The table lists the volume per atom and lattice parameter c of 7 crystals of space group P4/mmm that contain oxygen, calculated with OFR2 in VASP. The mean atomic mass requires no calculation of the crystal. It follows from the formula alone.

| crystal | volume per atom (Å³) | c (Å) | mean atomic mass (u) |
|---|---|---|---|
| KSrZr2O6 | 14.317 | 4.15 | 41 |
| KSrHf2O6 | 13.882 | 4.11 | 58 |
| KSrNb2O6 | 12.846 | 4.00 | 41 |
| KSrTi2O6 | 11.933 | 3.91 | 32 |
| LaLuAl2O6 | 10.242 | 3.70 | 46 |
| LuAl2BiO6 | 10.168 | 3.70 | 53 |
| LuYAl2O6 | 9.847 | 3.67 | 41 |

Of the crystals in the table, KSrZr2O6 has the largest lattice parameter c, 4.15 Å, and LuYAl2O6 the smallest lattice parameter c, 3.67 Å. On the whole, a larger lattice parameter c goes with a larger volume per atom. A mean lattice parameter c of 4.04 Å is found for the 4 crystals that contain potassium, compared with 3.69 Å for the rest. Along KSrTi2O6 3.91 Å, KSrZr2O6 4.15 Å, KSrHf2O6 4.11 Å, where a single element moves down its group, the lattice parameter c follows no steady direction.